**Calculated Debye temperature, elastic constant C12, longitudinal speed of sound and minimum direct gap for crystals that contain selenium**

Calculations with PBEsol in VASP provide the Debye temperature, elastic constant C12, longitudinal speed of sound and minimum direct gap of 15 crystals that contain selenium, which are given in the table below.

| crystal | structure | elastic Debye temperature (K) | C12 (GPa) | longitudinal speed of sound (km/s) | minimum direct gap (eV) |
|---|---|---|---|---|---|
| AlPSe4 | I-4 | 207.2 | 3 | 3.132 | 1.5 |
| Na3PSe4 | I-43m | 167.7 | 15 | 3.046 | 1.0 |
| LiInSe2 | P-4m2 | 197.0 | 17 | 3.451 | 1.2 |
| In2HgSe4 | I-4 | 169.5 | 22 | 2.805 | 0.5 |
| Ba2CdSe2F2 | P-4m2 | 239.3 | 26 | 3.817 | 1.9 |
| Na3CaLaSe4 | P-43m | 157.2 | 28 | 3.657 | 2.6 |
| ZnAlGaSe4 | I-4 | 266.5 | 29 | 3.993 | 1.9 |
| Sr2Cu2SeSF2 | P4mm | 325.8 | 33 | 4.633 | 1.5 |
| Cd2TeSe | I-42d | 170.1 | 41 | 3.388 | 0.5 |
| Mg2SeS | R3m | 285.2 | 41 | 5.235 | 2.6 |
| LiAgSe | half-Heusler | 231.1 | 44 | 3.781 | 0.1 |
| Mg3ZnSe4 | P-43m | 243.9 | 45 | 4.457 | 2.1 |
| Pb3SeS2 | I4/mmm | 222.1 | 61 | 3.558 | 0.1 |
| IrAsSe | P2_13 | 396.0 | 82 | 5.373 | 1.8 |
| SrZrSeO2 | P4/mmm | 430.4 | 98 | 6.079 | 2.2 |

On the whole, the crystals with the higher Debye temperature are also those with the higher longitudinal speed of sound. Not every pair follows this pattern. For AlPSe4 the Debye temperature is 207.2 K and for Na3CaLaSe4 it is 157.2 K, so AlPSe4 has the higher Debye temperature, yet the longitudinal speed of sound of AlPSe4, 3.132 km/s, is lower than the 3.657 km/s of Na3CaLaSe4.